### Change in volume per atom, substitution energy and distance to the site's neighbours for a set of antimony-doped crystals

All entries are calculated values: the change in volume per atom, substitution energy and distance to the site's neighbours of 19 antimony-doped crystals, computed with PET-OMat-S+D3(BJ) using UPET.

| crystal | crystal structure | defect | change in volume (%) | substitution energy (eV) | mean distance to neighbours (Å) |
|---|---|---|---|---|---|
| CrWSe2S2 | P3m1 | Sb-doped, −2% biaxial strain in the (0001) plane, cell of 24 atoms | 2.04 | 1.765 | 2.65 |
| SiO2 | P4_2/mnm | Sb-doped, cell of 24 atoms | 6.13 | 7.286 | 1.97 |
| WMoSe4 | P-6m2 | Sb-doped, +2.4% biaxial strain in the (0001) plane, cell of 24 atoms | 0.63 | 4.082 | 2.72 |
| Si3Ge3N8 | P-6 | Sb-doped, cell of 28 atoms | 4.06 | 5.751 | 1.97 |
| ZrTiO4 | I-4m2 | Sb-doped, cell of 30 atoms | 1.95 | 5.436 | 2.03 |
| ScTaPb2O6 | Amm2 | Sb-doped, cell of 30 atoms | 0.20 | 0.848 | 2.05 |
| OsAs2 | Pnnm | Sb-doped, cell of 24 atoms | 1.59 | 0.500 | 2.59 |
| TiSn3Se5S3 | P3m1 | Sb-doped, cell of 36 atoms | −0.07 | 0.871 | 2.69 |
| ZrHf2SeS5 | P3m1 | Sb-doped, cell of 36 atoms | 0.02 | 2.459 | 2.94 |
| WMo3TeS7 | P3m1 | Sb-doped, cell of 36 atoms | 1.82 | 4.010 | 2.82 |
| HfS3 | P2_1/m | Sb-doped, cell of 32 atoms | 1.96 | 3.769 | 2.85 |
| WSeS | P-6m2 | Sb-doped, cell of 36 atoms | 1.80 | 4.454 | 2.73 |
| Ga2S3 | Cc | Sb-doped, cell of 40 atoms | 2.08 | 2.488 | 2.60 |
| CdTe | P3_121 | Sb-doped, cell of 24 atoms | −0.23 | 1.166 | 2.76 |
| MgZnSe2 | P3m1 | Sb-doped, cell of 36 atoms | 1.62 | 2.309 | 2.60 |
| Sn3Se4S2 | P3m1 | Sb-doped, cell of 36 atoms | −0.03 | 0.681 | 2.75 |
| ZrHfS4 | P-3m1 | Sb-doped, cell of 24 atoms | 1.08 | 3.282 | 2.91 |
| AlInS3 | R3c | Sb-doped, cell of 30 atoms | 2.84 | 2.881 | 2.76 |
| MgTe | wurtzite | Sb-doped, cell of 36 atoms | 0.32 | 1.837 | 2.70 |

A higher substitution energy is, for most entries, accompanied by a larger change in volume per atom. Sb-doped WMoSe4 and Sb-doped CrWSe2S2 run counter to this tendency. With 4.082 eV, Sb-doped WMoSe4 has a higher substitution energy than Sb-doped CrWSe2S2 with 1.765 eV, but a smaller change in volume per atom: 0.63 % compared with 2.04 %. No crystal in the table exceeds the substitution energy of Sb-doped SiO2 (7.286 eV), and none falls below that of Sb-doped OsAs2 (0.500 eV).